# Values of change in volume per atom and distance to the site's neighbours calculated for point defects in crystals that contain cobalt

We calculated the change in volume per atom and distance to the site's neighbours of 17 point defects in crystals that contain cobalt with PBE in VASP and list the results below.

| crystal | crystal structure | defect | change in volume (%) | mean distance to neighbours (Å) |
|---|---|---|---|---|
| FeCo2Sn3 | Pmma | 16.7% Ge | -3.45 | 2.542 |
| CoRu2Sn | Heusler | Mn-doped, cell of 32 atoms | -0.04 | 2.657 |
| TiAlCo2 | P4/mmm | 25% Fe | -0.03 | 2.510 |
| Co2C | Pnnm | 25% N, +3.6% biaxial strain in the (001) plane | 0.07 | 1.899 |
| Fe3CoNiPd | Amm2 | 25% Pt | 0.10 | 2.609 |
| BaFeCoAs2 | I-4m2 | Ni-doped, cell of 25 atoms | 0.29 | 2.375 |
| Co | hcp | 4.17% Fe, −3% biaxial strain in the (0001) plane | 0.34 | 2.462 |
| CoNiPt2Si4 | Pm | 12.5% Ag, +0.5% biaxial strain in the (001) plane | 0.38 | 2.677 |
| YCo5 | P6/mmm | 10% Fe | 0.83 | 2.438 |
| CoPtSiGe | Pm | 25% Ga | 1.30 | 2.639 |
| NaCoO2 | P6_3/mmc | Zn-doped, cell of 32 atoms | 1.81 | 2.086 |
| CoNi2Si6 | P-3m1 | 4.17% In | 2.10 | 2.489 |
| ZrHfCo4Si4 | Cmmm | 25% Ge | 2.13 | 2.324 |
| Nb2MnCoSb2 | R3m | Pt-doped, cell of 24 atoms | 2.25 | 2.715 |
| AlCoCu | half-Heusler | Pb-doped, cell of 24 atoms | 3.33 | 2.535 |
| CoNiO2 | R-3m | Cl-doped, cell of 28 atoms | 4.16 | 2.353 |
| CoSi | P2_13 | Bi-doped, cell of 32 atoms | 4.34 | 2.694 |

The distance to the site's neighbours and the change in volume per atom show no clear relation in this table. Averaged over the 3 crystals that contain iron, the change in volume per atom is -1.02 %, against 1.64 % for the rest. The distance to the site's neighbours is 2.542 Å for FeCo2Sn3 with 16.7% Ge and 2.510 Å for TiAlCo2 with 25% Fe, nearly equal, whereas the change in volume per atom is clearly different at -3.45 % and -0.03 % respectively.